Minimum direct gap and electron affinity, calculated for films with (100) faces

Listed below are minimum direct gap and electron affinity of 10 films with (100) faces. All values were calculated with PBE+D3(BJ) using VASP 6.6.1. Before these calculations, all structures had been relaxed with PBE.

```
crystal           crystal structure                    film  minimum direct gap (eV)  electron affinity (eV)
InAlN2(100)                  Pna2_1                  14.4 Å                     1.11                     4.3
In3AsP2(100)                  I-4m2                   8.5 Å                     1.02                     4.1
In5AsP4(100)                   Imm2                   8.5 Å                     1.12                     4.0
AlGa2SbAs2(100)               I-4m2                   8.4 Å                     0.79                     4.0
Al2GaAs3(100)                  Imm2                   4.1 Å                     1.91                     3.7
Sr2ZnCdP2F2(100)                  –  8 Å, Cd at the surface                     0.47                     3.0
LaAgSO(100)                  P4/nmm                  16.4 Å                     1.12                     2.9
CsGaS2(100)                    C2/c                  10.7 Å                     2.52                     2.5
K4NaCl5(100)                   C2/m                   6.4 Å                     3.02                     2.0
CsNa2BO3(100)                  Pmmn                  11.7 Å                     2.27                     1.8
```

- The largest electron affinity is that of InAlN2(100), at 4.3 eV, and the smallest is that of CsNa2BO3(100), at 1.8 eV.
- A larger minimum direct gap tends to go with a smaller electron affinity, with some exceptions.
- The tendency fails for InAlN2(100) and Sr2ZnCdP2F2(100): minimum direct gap 1.11 eV against 0.47 eV, electron affinity 4.3 eV against 3.0 eV. The crystal with the larger minimum direct gap, InAlN2(100), has the larger electron affinity.
- Averaged over the 3 crystals that contain indium, the electron affinity is 4.1 eV, against 2.8 eV for the rest.
- With minimum direct gap 1.11 eV for InAlN2(100) and 1.12 eV for LaAgSO(100), the two are close, yet their electron affinities differ clearly: 4.3 eV against 2.9 eV.